Here we collect the longitudinal speed of sound and density of states near the Fermi level of 11 crystals that contain niobium. Every value was calculated with PBEsol, using the unnamed plane-wave code.

```
crystal      structure  longitudinal speed of sound (km/s)  DOS within 0.2 eV of the Fermi level (states/eV per atom)
NbSi3N4          Pm-3m                                 7.9                                                       0.42
TiNbN2             R3m                                 7.5                                                       0.54
NbAlCoRh          P4mm                                 6.4                                                       0.65
TaNbN2            Pmma                                 7.4                                                       0.19
TiNbSiGe          Cmm2                                 6.1                                                       0.51
Ti2NbSi4Ge2       C222                                 7.6                                                       0.31
Hf3NbN4           Pmmm                                 6.4                                                       0.32
NbVN2             Pmm2                                 9.4                                                       0.14
TaNb3P4           R-3m                                 6.3                                                       0.71
NbIr2Mo5         P-4m2                                 5.9                                                       1.13
NbNi3         P6_3/mmc                                 6.3                                                       0.56
```

If you sort the crystals by longitudinal speed of sound, the density of states near the Fermi level generally falls as you go, if not at every single step. Not every crystal fits, though. NbSi3N4 has a higher longitudinal speed of sound than TaNbN2 (7.9 km/s against 7.4 km/s), yet a higher density of states near the Fermi level (0.42 states/eV per atom against 0.19 states/eV per atom).